For 8 elemental crystals, the volume per atom and density given here come from vdW-DF2 calculations run in VASP 6.6.1.

\begin{tabular}{lrr}
\hline
crystal & volume per atom (Å³) & density (g/cm³) \\
\hline
Tb (hcp) & 33.64 & 7.84 \\
Si (diamond) & 21.25 & 2.19 \\
W (bcc) & 17.10 & 17.85 \\
Os (hcp) & 15.38 & 20.54 \\
Ru (hcp) & 14.86 & 11.29 \\
Ni (fcc) & 11.75 & 8.29 \\
C (diamond) & 5.86 & 3.40 \\
C (P6\_3/mmc) & 5.86 & 3.40 \\
\hline
\end{tabular}

The density ranges from 2.19 g/cm³ for Si to 20.54 g/cm³ for Os. Knowing the volume per atom of a crystal here says little about its density. Density in g/cm³ equals 1.6605 times the mean atomic mass in u, divided by the volume per atom in Å³.